## Crystals of space group P-6m2 that contain selenium compared by lattice parameter a, density of states near the Fermi level and density

We calculate the lattice parameter a, density of states near the Fermi level and density of 6 crystals of space group P-6m2 that contain selenium. We use optB86b-vdW and run the calculations in VASP 6.6.1. The table below shows the results. The mean atomic mass is not a calculated result. It follows from the formula alone.

| crystal | mean atomic mass (u) | a (Å) | DOS within 0.2 eV of the Fermi level (states/eV per atom) | density (g/cm³) |
|---|---|---|---|---|
| NbFeTe2Se2 | 93.65 | 3.507 | 0.962 | 6.87 |
| NbFeSe2S2 | 61.80 | 3.305 | 0.695 | 5.45 |
| TaWTe2Se2 | 129.66 | 3.484 | 0.559 | 9.11 |
| NbWSe4 | 98.77 | 3.374 | 0.468 | 7.70 |
| ReMoSe2S2 | 84.04 | 3.175 | 0.396 | 7.47 |
| Cd2TeSe | 107.85 | 4.159 | 0.164 | 6.92 |

The table shows a trend. The lattice parameter a is usually larger in crystals whose mean atomic mass is higher. NbFeTe2Se2 has a mean atomic mass of 93.65 u and a lattice parameter a of 3.507 Å. TaWTe2Se2 has a higher mean atomic mass, 129.66 u. Its lattice parameter a, 3.484 Å, is nonetheless smaller. This pair goes against the trend. Cd2TeSe has the largest lattice parameter a in the table, at 4.159 Å. ReMoSe2S2 has the smallest, at 3.175 Å.